### Table of minimum optical phonon frequency, minimum direct gap, maximum zone-centre phonon frequency without LO shift and mean nearest-neighbour distance for crystals with the half-Heusler structure

For 7 crystals with the half-Heusler structure, the minimum optical phonon frequency, minimum direct gap, maximum zone-centre phonon frequency without LO shift and mean nearest-neighbour distance were calculated with AM05, using SIESTA 5.4.2, and the results are collected in the following table.

| crystal | min. optical phonon at Γ (cm⁻¹) | minimum direct gap (eV) | max. phonon at Γ, no LO shift (cm⁻¹) | mean nearest-neighbour distance (Å) |
|---|---|---|---|---|
| LiZnSb | 151.70 | 0.78 | 286.3 | 2.749 |
| HfPtGe | 170.53 | 1.42 | 178.7 | 2.646 |
| LiZnAs | 199.78 | 0.68 | 350.3 | 2.568 |
| TiPtGe | 193.38 | 1.80 | 243.3 | 2.567 |
| LiZnP | 245.39 | 1.72 | 389.4 | 2.469 |
| VCoSi | 313.30 | 1.04 | 382.1 | 2.324 |
| LiZnN | 389.29 | 0.69 | 527.2 | 2.108 |

LiZnSb shows the largest mean nearest-neighbour distance in the table (2.749 Å), while the smallest belongs to LiZnN (2.108 Å). As the mean nearest-neighbour distance increases, the minimum optical phonon frequency mostly decreases. LiZnAs and TiPtGe form an exception: with mean nearest-neighbour distance values of 2.568 Å and 2.567 Å, the minimum optical phonon frequency of LiZnAs (199.78 cm⁻¹) is higher than that of TiPtGe (193.38 cm⁻¹). Along LiZnN 2.108 Å, LiZnP 2.469 Å, LiZnAs 2.568 Å, LiZnSb 2.749 Å, where one element descends its group, the mean nearest-neighbour distance rises steadily.